Calculated maximum zone-centre phonon frequency without LO shift and elastic constant C12 of crystals of space group R3m

We calculated the maximum zone-centre phonon frequency without LO shift and elastic constant C12 for 11 crystals of space group R3m with PBE in the unnamed plane-wave code. The results are given in the table.

| crystal | max. phonon at Γ, no LO shift (cm⁻¹) | C12 (GPa) |
|---|---|---|
| TiZnSeC | 791 | 36.85 |
| SrCaNCl | 397 | 33.23 |
| V2MnCoP2 | 379 | 138.35 |
| Li4CuAgSb2 | 365 | 29.59 |
| RbLuSO | 363 | 39.96 |
| Al2Ga2Sb3As | 341 | 32.75 |
| In5AsP4 | 316 | 37.04 |
| CsTlPtBr3Cl3 | 300 | 5.26 |
| CaZnAsI | 219 | 19.09 |
| HgPbTeSe | 136 | 29.46 |
| Bi5Sb3 | 126 | 24.86 |

On the whole, the maximum zone-centre phonon frequency without LO shift was higher where the elastic constant C12 was higher. One exception was RbLuSO. Its elastic constant C12 of 39.96 GPa was higher than the 33.23 GPa of SrCaNCl, but its maximum zone-centre phonon frequency without LO shift of 363 cm⁻¹ was lower than the 397 cm⁻¹ of SrCaNCl. At one end of the range stood TiZnSeC, with a maximum zone-centre phonon frequency without LO shift of 791 cm⁻¹, the highest maximum zone-centre phonon frequency without LO shift in the table. At the other end stood Bi5Sb3, with 126 cm⁻¹.